Computed band gap, ionisation energy and electron affinity for a set of films with (11-20) faces

This entry collects band gap, ionisation energy and electron affinity for 6 films with (11-20) faces. The values come from PBEsol+D3(BJ) calculations carried out in VASP. All structures used here had previously been relaxed with r2SCAN.

```json
[
  {"crystal": "Si2Ge2SnC(11-20)", "crystal structure": "P3m1", "film": "3.8 Å", "band gap (eV)": 0.630, "ionisation energy (eV)": 4.94, "electron affinity (eV)": 4.31},
  {"crystal": "Al2GaAs3(11-20)", "crystal structure": "P3m1", "film": "8.0 Å", "band gap (eV)": 1.073, "ionisation energy (eV)": 5.26, "electron affinity (eV)": 4.19},
  {"crystal": "ZnSe(11-20)", "crystal structure": "wurtzite", "film": "6.1 Å", "band gap (eV)": 2.272, "ionisation energy (eV)": 5.94, "electron affinity (eV)": 3.66},
  {"crystal": "CaCd2P2(11-20)", "crystal structure": "P-3m1", "film": "8.6 Å", "band gap (eV)": 0.695, "ionisation energy (eV)": 4.35, "electron affinity (eV)": 3.65},
  {"crystal": "Zn2BeSe2S(11-20)", "crystal structure": "P3m1", "film": "7.6 Å", "band gap (eV)": 2.461, "ionisation energy (eV)": 5.88, "electron affinity (eV)": 3.42},
  {"crystal": "AlBN2(11-20)", "crystal structure": "R3m", "film": "5.7 Å", "band gap (eV)": 2.687, "ionisation energy (eV)": 5.34, "electron affinity (eV)": 2.66}
]
```

As a rule, though not always, a larger band gap comes with a smaller electron affinity. Al2GaAs3(11-20) does not follow this pattern: its band gap is larger than that of CaCd2P2(11-20) (1.073 eV against 0.695 eV), yet its electron affinity is larger (4.19 eV against 3.65 eV). In terms of band gap, AlBN2(11-20) comes top with 2.687 eV and Si2Ge2SnC(11-20) bottom with 0.630 eV.